Comparing films with (110) faces by ionisation energy and mean nearest-neighbour distance

In this example, Quantum ESPRESSO and PBE were used to calculate the ionisation energy and mean nearest-neighbour distance for 7 films with (110) faces, and the results are collected in the table below.

```
crystal       crystal structure                    film  ionisation energy (eV)  mean nearest-neighbour distance (Å)
RbAu(110)             CsCl type                  17.8 Å                   3.499                                 3.59
In2BiSb(110)                  –  9 Å, Bi at the surface                   4.174                                 2.87
PbSnS2(110)              Pmc2_1                  11.9 Å                   4.409                                 2.68
CoMoSi(110)        half-Heusler                   7.8 Å                   4.758                                 2.32
Na2HgO2(110)             I4/mmm                   7.4 Å                   4.784                                 2.13
InN(110)            zinc blende                   5.4 Å                   5.129                                 2.11
SiO2(110)                rutile                   6.0 Å                   8.109                                 1.71
```

Sorting the table by mean nearest-neighbour distance gives the crystals in exactly the reverse of the order you get by sorting by ionisation energy. The largest mean nearest-neighbour distance belongs to RbAu(110), at 3.59 Å. At the other end sits SiO2(110), whose mean nearest-neighbour distance of 1.71 Å is the smallest in the table.